The table below lists the maximum zone-centre phonon frequency without LO shift and volume per atom of 12 crystals that contain lead, all of which I calculated with PET-OMat-S in UPET. I should point out that these calculations cannot tell whether every one of these crystals can be made. Some of them exist only on paper.

| crystal | max. phonon at Γ, no LO shift (cm⁻¹) | volume per atom (Å³) |
|---|---|---|
| Pb2TeS (R-3m) | 153.20 | 31.0 |
| CuAuSn4Pb4 (C2) | 143.41 | 27.6 |
| Mg5PbS6 (P3m1) | 380.33 | 24.9 |
| Cs2GePbI6 (P4/mmm) | 110.01 | 48.1 |
| Ba2PbO4 (I4/mmm) | 519.43 | 18.5 |
| Si3Ge2PbC2 (Amm2) | 781.08 | 17.9 |
| ZnPbTeSe (P3m1) | 175.17 | 34.9 |
| Cd5PbS6 (P3m1) | 285.94 | 27.6 |
| Ti4ZnPbC2 (P-6m2) | 620.73 | 14.9 |
| Pb5TeSe4 (C2/m) | 127.94 | 31.1 |
| Ru4GePb (P-6) | 326.13 | 16.3 |
| Si10GePb (Cm) | 482.73 | 22.0 |

At the top of the range for volume per atom is Cs2GePbI6 with 48.1 Å³, and at the bottom is Ti4ZnPbC2 with 14.9 Å³. As far as I can see, the volume per atom tends to be smaller where the maximum zone-centre phonon frequency without LO shift is higher, with some exceptions. An example that breaks the pattern is Ba2PbO4 compared with Ru4GePb. Its maximum zone-centre phonon frequency without LO shift (519.43 cm⁻¹) is higher than that of Ru4GePb (326.13 cm⁻¹), and still its volume per atom (18.5 Å³) is larger than the 16.3 Å³ of Ru4GePb. The comparison of ZnPbTeSe with CuAuSn4Pb4 breaks the tendency too: ZnPbTeSe has a higher maximum zone-centre phonon frequency without LO shift, 175.17 cm⁻¹ rather than 143.41 cm⁻¹, but a volume per atom that is larger, 34.9 Å³ rather than 27.6 Å³. Averaged over the 3 crystals that contain tellurium, the volume per atom is 32.3 Å³. For the remaining crystals the average is 24.2 Å³.